# Fermi velocity and maximum atomic spin moment across crystals with the rock-salt structure

The table below lists Fermi velocity and maximum atomic spin moment for 9 crystals with the rock-salt structure. These are calculated values, obtained with WC using FLEUR MaX-R8.1. For the structures themselves, a relaxation with PBEsol was done first, and these calculations start from it.

| crystal | mean Fermi velocity (×10⁵ m/s) | max. spin moment of an atom (μB) |
|---|---|---|
| HoBi | 0.34 | 3.6 |
| ErAs | 0.40 | 2.6 |
| SmS | 0.54 | 5.6 |
| EuSe | 0.77 | 6.7 |
| EuTe | 1.62 | 6.8 |
| FeTe | 2.15 | 2.5 |
| CrC | 2.81 | 0.7 |
| FeO | 3.12 | 3.6 |
| MnO | 4.38 | 4.0 |

The highest Fermi velocity in the table belongs to MnO (4.38 ×10⁵ m/s), and the lowest to HoBi (0.34 ×10⁵ m/s). Comparing the maximum atomic spin moment with the Fermi velocity across the table, no obvious trend shows up.